Calculated with PET-MAD-S 1.6 in UPET 0.3.1, the mean nearest-neighbour distance, elastic constant C12 and transverse speed of sound of 8 crystals that contain molybdenum are set out below.

\begin{tabular}{lrrr}
\hline
crystal & mean nearest-neighbour distance (Å) & C12 (GPa) & transverse speed of sound (km/s) \\
\hline
TaMo (CsCl type) & 2.79 & 119.22 & 2.36 \\
NaMoS3 (cubic perovskite) & 2.57 & 49.25 & 2.47 \\
W2Mo5 (R-3m) & 2.73 & 125.57 & 2.82 \\
Ti2RuMo (P4/mmm) & 2.69 & 109.76 & 2.87 \\
HfWMoC2 (R3m) & 2.16 & 142.72 & 3.20 \\
CaMoGeO6 (P312) & 1.95 & 132.15 & 3.30 \\
Ba2CaMoO6 (Fm-3m) & 2.16 & 54.49 & 3.41 \\
MoO3 (P6/mmm) & 1.90 & 82.82 & 5.13 \\
\hline
\end{tabular}

Of the crystals listed, TaMo has the largest mean nearest-neighbour distance (2.79 Å) and MoO3 the smallest mean nearest-neighbour distance (1.90 Å). There is a general tendency for a higher transverse speed of sound to be accompanied by a smaller mean nearest-neighbour distance. Compare W2Mo5 with NaMoS3: the transverse speed of sound is 2.82 km/s for W2Mo5 and 2.47 km/s for NaMoS3, so higher for W2Mo5, whereas the mean nearest-neighbour distance of W2Mo5, 2.73 Å, is larger than that of NaMoS3, 2.57 Å.